Calculated density, formation energy and mean nearest-neighbour distance for 17 crystals that contain rhenium (PBEsol, VASP 6.6.1).

| crystal | density (g/cm³) | formation energy (eV/atom) | mean nearest-neighbour distance (Å) |
|---|---|---|---|
| ReW3 (R-3m) | 19.83 | 0.0554 | 2.715 |
| NiPt2Re (P4/mmm) | 19.15 | 0.1103 | 2.683 |
| Re3Mo (Pmm2) | 18.38 | 0.1298 | 2.749 |
| HfRe2 (P6_3/mmc) | 18.13 | -0.3880 | 2.717 |
| NbRe3 (P2/m) | 17.78 | 0.0441 | 2.659 |
| TiTaRe2 (Pmmm) | 16.30 | -0.2761 | 2.680 |
| UReB4 (Cmmm) | 12.89 | -0.5526 | 1.967 |
| Fe2ReSi (Heusler) | 11.62 | -0.1161 | 2.474 |
| TaReAs3 (Cm) | 11.36 | -0.2484 | 2.526 |
| Y2Re4GeSnC2 (Amm2) | 11.31 | -0.1333 | 2.227 |
| MgRe4O8 (R-3m) | 10.33 | -1.4197 | 2.077 |
| Re3WTe4S4 (R3m) | 9.04 | -0.4507 | 2.487 |
| ReSb4 (P-1) | 8.59 | 0.2005 | 2.647 |
| ReMoSbS2 (Pm) | 8.52 | -0.4236 | 2.420 |
| ReSnO5 (Amm2) | 6.57 | -1.4489 | 1.894 |
| MgReS4 (P2/m) | 5.40 | -0.5451 | 2.321 |
| Re2MoSeO12 (P4mm) | 5.39 | -1.3887 | 1.789 |

Range of mean nearest-neighbour distance: from 1.789 Å for Re2MoSeO12 up to 2.749 Å for Re3Mo. Most crystals with a higher density have a larger mean nearest-neighbour distance too, but the trend is not strict.

Against the trend, UReB4 has a mean nearest-neighbour distance of 1.967 Å, smaller than the 2.647 Å of ReSb4, even though its density of 12.89 g/cm³ is higher than the 8.59 g/cm³ of ReSb4. Although MgReS4 and Re2MoSeO12 are close in density, at 5.40 g/cm³ and 5.39 g/cm³, their mean nearest-neighbour distances of 2.321 Å and 1.789 Å are well apart.

Not all of these crystals need be possible to make. The calculations do not settle that, and some exist only on paper.